# Computed values of minimum direct gap and effective electron mass for crystals of space group P4/mmm

The following table gives 12 crystals of space group P4/mmm together with their minimum direct gap and effective electron mass, as obtained from mBJ calculations run in VASP. Keep in mind that a different method, r2SCAN, was used to relax the crystal structures before these calculations were done. The mean atomic mass was not obtained from the calculations but simply worked out from each formula.

```
crystal      minimum direct gap (eV)  mean atomic mass (u)  electron mass (mₑ)
BaSn2PbO6                        3.5                  67.8                 0.3
BaCaHf2O6                        5.4                  63.0                 0.6
Ba4Zr5PbO15                      4.4                  58.1                 0.7
Ba3HfTi2O9                       2.9                  55.3                 0.9
Sr2ZrHfO6                        4.9                  54.1                 0.6
BaSc2HfO6                        2.8                  50.2                 0.8
Sr2ZrSnO6                        4.5                  48.1                 0.4
SrCaSn2O6                        4.3                  46.1                 0.3
BaCaZr2O6                        4.6                  45.6                 0.6
Ca2ZrHfO6                        4.9                  44.6                 0.6
YSc2InN4                         1.6                  43.7                 0.3
SrCaZr2O6                        4.7                  40.6                 0.6
```

- The minimum direct gap ranges from 1.6 eV for YSc2InN4 up to 5.4 eV for BaCaHf2O6.
- The effective electron mass and the minimum direct gap seem to vary independently in this set of crystals, with no clear pattern linking them.
- Taking the mean minimum direct gap of the 5 crystals that contain calcium gives 4.8 eV, and the same mean for all the others gives 3.5 eV.

Calculations of this kind do not tell us whether all of these crystals can actually be made, and some of them exist only on paper.